Computed outward shift of the neighbours and maximum shift of a host atom for point defects in crystals that contain arsenic

The table below holds the outward shift of the neighbours and maximum shift of a host atom of 10 point defects in crystals that contain arsenic, obtained from MACE-MPA-0 calculations performed in MACE 0.3.16.

| crystal | crystal structure | defect | mean outward shift of neighbours (Å) | max. shift of a host atom (Å) |
|---|---|---|---|---|
| Al2GaAsP2 | Cm | Ga-on-Al antisite (site 2 of 4), cell of 24 atoms | 0.01 | 0.0 |
| Sc2ZrAs2Se2 | Pmmm | Se-on-As antisite (4-fold site), cell of 28 atoms | 0.05 | 0.1 |
| AlInAs2 | R3m | Al-on-As antisite (next to 1 Al and 3 In), cell of 32 atoms | 0.00 | 0.1 |
| AlGaInAs3 | Imm2 | Ga-on-In antisite, cell of 30 atoms | −0.13 | 0.1 |
| Al3Ga2InAs2P4 | P1 | In-on-Al antisite (site 3 of 3), cell of 36 atoms | 0.14 | 0.2 |
| Ga3Sb2As | P3m1 | Sb-on-As antisite, cell of 24 atoms | 0.12 | 0.2 |
| Bi3As5 | R3m | Bi-on-As antisite (next to 3 Bi), cell of 32 atoms | 0.17 | 0.2 |
| ZnCdSn2As4 | I-4 | Sn-on-As antisite, cell of 40 atoms | 0.12 | 0.2 |
| GaBAs2 | R3m | Ga-on-As antisite (next to 1 B), cell of 28 atoms | 0.28 | 0.3 |
| MnAs2O6 | P-31m | As vacancy, cell of 26 atoms | 0.14 | 0.4 |

At the extremes of outward shift of the neighbours lie the Ga-on-As antisite in GaBAs2, with 0.28 Å, and the Ga-on-In antisite in AlGaInAs3, with −0.13 Å. A larger outward shift of the neighbours mostly goes with a larger maximum shift of a host atom. The Ga-on-Al antisite in Al2GaAsP2 departs from this trend: its outward shift of the neighbours of 0.01 Å exceeds the −0.13 Å of the Ga-on-In antisite in AlGaInAs3, yet its maximum shift of a host atom of 0.0 Å is smaller than the 0.1 Å of the Ga-on-In antisite in AlGaInAs3. Crystals that contain aluminium, 4 in number, average 0.01 Å in outward shift of the neighbours, while the rest average 0.15 Å.